Computed bulk modulus and elastic constant C33 of crystals of two elements

PET-OMAD-S calculations in UPET 0.3.1 supplied the bulk modulus and elastic constant C33 of the 9 crystals of two elements in the following table.

| crystal | structure | bulk modulus (GPa) | C33 (GPa) |
|---|---|---|---|
| OsO2 | rutile | 289.13 | 619 |
| AuPt | P4/mmm | 218.06 | 242 |
| SrPd5 | P6/mmm | 125.72 | 240 |
| Ta3Al5 | P4/mmm | 138.32 | 239 |
| Ti2Fe | I4/mcm | 137.93 | 232 |
| TaAs | I4_1md | 178.77 | 231 |
| TaNb | P4/nmm | 160.88 | 197 |
| SbSe3 | P4/mmm | 74.52 | 159 |
| BaSi2 | P6/mmm | 49.75 | 87 |

Sorting the table by bulk modulus shows the elastic constant C33 increasing for the most part. The tendency fails for TaAs relative to SrPd5: the bulk modulus is higher for TaAs (178.77 GPa, as against 125.72 GPa), whereas the elastic constant C33 is lower (231 GPa, as against 240 GPa). The elastic constant C33 ranges from 87 GPa for BaSi2 to 619 GPa for OsO2.